Calculations with PBEsol in GPAW provided the mean nearest-neighbour distance and density of states near the Fermi level of 11 crystals that contain silicon, which are presented in the following table. The mean atomic mass requires no calculation of the kind reported here, since it is fixed by the chemical formula.

| crystal | structure | mean nearest-neighbour distance (Å) | mean atomic mass (u) | DOS within 0.2 eV of the Fermi level (states/eV per atom) |
|---|---|---|---|---|
| HfSi3N4 | P4/mmm | 1.97 | 39.8 | 0.363 |
| Si3Ge2SnC2 | Amm2 | 2.07 | 46.5 | 0.219 |
| CoNiIrSi6 | P3m1 | 2.32 | 53.2 | 0.241 |
| Zr2Si3Sn2C3 | P3m1 | 2.13 | 54.0 | 0.531 |
| NiRu2SiGe2 | P3m1 | 2.50 | 72.4 | 0.967 |
| ScRe2SiC | Cmcm | 2.16 | 91.5 | 0.452 |
| ZrHfSiGe | Pmmm | 2.73 | 92.6 | 0.430 |
| Pd3Pt3Si2Ge | Amm2 | 2.46 | 114.8 | 0.198 |
| LuOs2Si2 | I4/mmm | 2.53 | 122.3 | 0.573 |
| LuAuSi | P-6m2 | 2.65 | 133.3 | 0.227 |
| Pt6Si2Ge | P-62m | 2.44 | 144.4 | 0.207 |

A positive relation between mean atomic mass and mean nearest-neighbour distance is apparent. Crystals whose mean atomic mass is higher generally have a larger mean nearest-neighbour distance, though not in every case. An exception is Pt6Si2Ge. Its mean atomic mass (144.4 u) is higher than that of ZrHfSiGe (92.6 u), yet its mean nearest-neighbour distance, 2.44 Å, is smaller than the 2.73 Å of ZrHfSiGe. The mean nearest-neighbour distance ranges from 1.97 Å for HfSi3N4 to 2.73 Å for ZrHfSiGe.